# Table of density, band gap and formation energy, crystals that contain chlorine

The table lists density, band gap and formation energy for 9 crystals that contain chlorine, calculated with vdW-DF-cx in SIESTA.

```
crystal     structure  density (g/cm³)  band gap (eV)  formation energy (eV/atom)
LaCl3          P6_3/m              3.9           3.87                       -2.67
Ti2Br3Cl5          P1              3.2           1.96                       -1.78
TiBr3Cl            P2              3.8           1.72                       -1.68
Ti3SnN4Cl4       Cmm2              3.6           1.14                       -1.50
SnCl2       CdI2 type              3.7           1.96                       -1.33
Cd2I3Cl          R-3m              5.3           1.90                       -1.07
NiCl2            R-3m              3.7           0.82                       -0.84
PdBrCl            R3m              5.7           0.00                       -0.48
AlCuNCl           R3m              3.7           0.00                       -0.19
```

As a rule, the formation energy is lower in crystals whose band gap is larger. SnCl2 and TiBr3Cl break the pattern. Band gap: 1.96 eV for SnCl2, 1.72 eV for TiBr3Cl. Formation energy: -1.33 eV/atom for SnCl2, -1.68 eV/atom for TiBr3Cl, so the formation energy of SnCl2 is higher. The highest formation energy in the table belongs to AlCuNCl (-0.19 eV/atom), the lowest to LaCl3 (-2.67 eV/atom).